### Calculated band gap, formation energy and volume per atom for crystals that contain magnesium

Using VASP with PBEsol, the band gap, formation energy and volume per atom were calculated for 10 crystals that contain magnesium, and the results are collected in the table below. Unlike the other columns, the mean atomic mass was not calculated in the runs but simply worked out from the formula.

```
crystal      structure  band gap (eV)  formation energy (eV/atom)  mean atomic mass (u)  volume per atom (Å³)
Mg2AsCl           P3m1           1.17                     -1.0226                  39.7                 22.86
Mg2AgAu        Heusler           0.00                     -0.4473                  88.4                 17.36
YMgAl            P-62m           0.00                     -0.1764                  46.7                 22.81
MgAs2O5           Cmcm           0.00                     -1.5331                  31.8                 11.84
Mg4AgPd3Sb4      P-43m           0.00                     -0.5444                  84.3                 20.99
La3MgO           Pm-3m           0.00                     -1.2570                  91.4                 25.67
MgSn2As2          R-3m           0.00                     -0.2490                  82.3                 23.63
Mg2AgSb        Heusler           0.00                     -0.1480                  69.6                 20.92
MgMnO3             R-3           1.84                     -2.2437                  25.4                  9.58
Mg2CdO3         I4/mmm           1.13                     -2.1327                  34.8                 10.88
```

As a rough trend, the mean atomic mass is higher for crystals whose volume per atom is larger. An exception is Mg2AsCl: its volume per atom is larger than that of Mg2AgAu (22.86 Å³ against 17.36 Å³), yet its mean atomic mass is lower (39.7 u against 88.4 u). If the table is split, the 4 crystals that contain oxygen give a mean volume per atom of 14.49 Å³, and the remaining crystals give 21.43 Å³.